This table gives Young's modulus, formation energy and bulk modulus for 12 crystals that contain arsenic. They were computed in MACE at the MACE-MPA-0+D3(BJ) level. The mean atomic mass is taken from the formula rather than from the calculations.

```
crystal              Young's modulus (GPa)  formation energy (eV/atom)  bulk modulus (GPa)  mean atomic mass (u)
BAs (zinc blende)                    206.9                     -0.0470                 185                  42.9
AlGa3In2Sb5As (Cm)                    61.7                     -0.1022                  53                  95.8
In4As2PN (I-4)                        70.4                     -0.1048                  74                  81.8
In2AsP (Ama2)                         65.0                     -0.1823                  66                  83.9
GaIn4As5 (R3m)                        56.5                     -0.1911                  58                  90.4
Ga6As5N (P3m1)                        75.4                     -0.2131                  76                  67.2
Al3In3Sb2As2P2 (Cm)                   70.1                     -0.2266                  67                  73.4
Al2GaSbAsP (P1)                       91.1                     -0.3180                  78                  58.6
AlGa2As3 (P3m1)                       94.7                     -0.3555                  79                  65.2
Al6SbAs2P3 (Cm)                      101.8                     -0.4249                  91                  43.9
Al5As3P2 (R3m)                        98.9                     -0.4800                  93                  42.2
Mg2AsPSe6 (R3)                        38.1                     -0.5799                  27                  62.8
```

Where the Young's modulus is higher, the bulk modulus is mostly higher too. AlGa3In2Sb5As and GaIn4As5 go against this tendency. The Young's modulus of AlGa3In2Sb5As is higher (61.7 GPa against 56.5 GPa), yet its bulk modulus is lower: 53 GPa against 58 GPa. At 206.9 GPa, the Young's modulus of BAs is the highest in the table. The lowest is that of Mg2AsPSe6, at 38.1 GPa.